For each of 10 films with (100) faces that contain arsenic, the band gap and surface energy were calculated with r2SCAN, using VASP 6.6.1, and are entered in the table.

| crystal | crystal structure | film | band gap (eV) | surface energy (J/m²) |
|---|---|---|---|---|
| NbAs2(100) | C2/m | 16.3 Å | 0.000 | 1.56 |
| Cu2As(100) | P4/nmm | 9.4 Å | 0.000 | 0.87 |
| GaIn4As5(100) | I-4 | 4.7 Å | 0.000 | 0.99 |
| TaAsP(100) | C2/m | 12.1 Å | 0.000 | 1.67 |
| B3Sb2As(100) | Imm2 | 3.6 Å | 1.141 | 0.97 |
| GaAlAs2(100) | Pmn2_1 | 12.2 Å | 1.297 | 0.79 |
| GaB2As3(100) | Imm2 | 3.6 Å | 1.655 | 0.72 |
| Al2GaSb2As(100) | Imm2 | 4.3 Å | 1.809 | 0.52 |
| Ga2InAs2P(100) | Imm2 | 4.1 Å | 1.988 | 0.56 |
| Ga2AsN(100) | Pmn2_1 | 3.6 Å | 2.403 | 0.52 |

Where the band gap is larger, the surface energy tends to be lower. Against the trend, B3Sb2As(100) has a surface energy of 0.97 J/m², higher than the 0.87 J/m² of Cu2As(100), even though its band gap of 1.141 eV is larger than the 0.000 eV of Cu2As(100). Split by whether they contain gallium: 6 crystals do, with a mean surface energy of 0.68 J/m², and the rest average 1.27 J/m².